The following table gathers calculated mean nearest-neighbour distance, density and effective electron mass for 6 crystals that contain gallium. The calculations were performed in VASP 6.6.1 at the PBEsol level.

```
crystal         structure  mean nearest-neighbour distance (Å)  density (g/cm³)  electron mass (mₑ)
Al5Ga3In4As6P6         P1                               2.4331              4.3                0.13
Y2Al3GaN6              P1                               1.9517              4.6                0.60
Y2AlGaN4               Cm                               1.9881              4.8                0.20
AlGa3InAs5             C2                               2.4755              5.1                0.03
MgGaInSnN4             Pm                               2.0193              5.8                0.09
AlGa2In3N6           Amm2                               2.1058              7.5                0.26
```

Of the crystals in the table, AlGa3InAs5 has the largest mean nearest-neighbour distance, at 2.4755 Å, and Y2Al3GaN6 the smallest, at 1.9517 Å. Taken as a whole, the table shows the mean nearest-neighbour distance decreasing as the effective electron mass increases, albeit not in every case. Compare Al5Ga3In4As6P6 with MgGaInSnN4: the effective electron mass is larger for Al5Ga3In4As6P6 (0.13 mₑ, against 0.09 mₑ), whereas the mean nearest-neighbour distance is larger (2.4331 Å, against 2.0193 Å).

It should be borne in mind that such calculations say nothing about whether every one of these crystals can be synthesised. Some are purely hypothetical.